# Computed change in volume per atom, maximum gap near the Fermi level and distance to the site's neighbours of selected point defects in crystals that contain zinc

This table contains calculated values of change in volume per atom, maximum gap near the Fermi level and distance to the site's neighbours for 8 point defects in crystals that contain zinc. All calculations were done in VASP using PBE.

```
crystal,crystal structure,defect,change in volume (%),max. gap near the Fermi level (eV),mean distance to neighbours (Å)
Li2ZnCdP2,P-4m2,25% Sn,8.3,0.3,2.75
ZnO,wurtzite,"Cl-doped, cell of 36 atoms",3.9,0.7,2.43
ScZnInO4,R3m,"Pb-doped, cell of 28 atoms",3.4,0.6,2.22
Mg3ZnO4,R-3m,16.7% Al,0.5,2.4,1.98
ZnSiN2,P3m1,"Mg-doped, cell of 36 atoms",0.2,0.7,2.01
MgZn2O3,Cm,"Al-doped, cell of 36 atoms",-0.1,1.3,1.81
MgZn3O4,Pm-3m,"Li-doped, cell of 32 atoms",-1.3,1.4,2.18
MgZnF4,P-42_1m,"Li-doped, cell of 24 atoms",-1.9,5.3,2.08
```

- There is a tendency for the change in volume per atom to be smaller in crystals whose maximum gap near the Fermi level is larger.
- This does not hold for Mg3ZnO4 with 16.7% Al and Al-doped MgZn2O3: Mg3ZnO4 with 16.7% Al has the larger maximum gap near the Fermi level of the two, 2.4 eV compared with 1.3 eV, while its change in volume per atom of 0.5 % is larger than the -0.1 % of Al-doped MgZn2O3.
- The largest maximum gap near the Fermi level in the table is that of Li-doped MgZnF4, 5.3 eV, and the smallest is that of Li2ZnCdP2 with 25% Sn, 0.3 eV.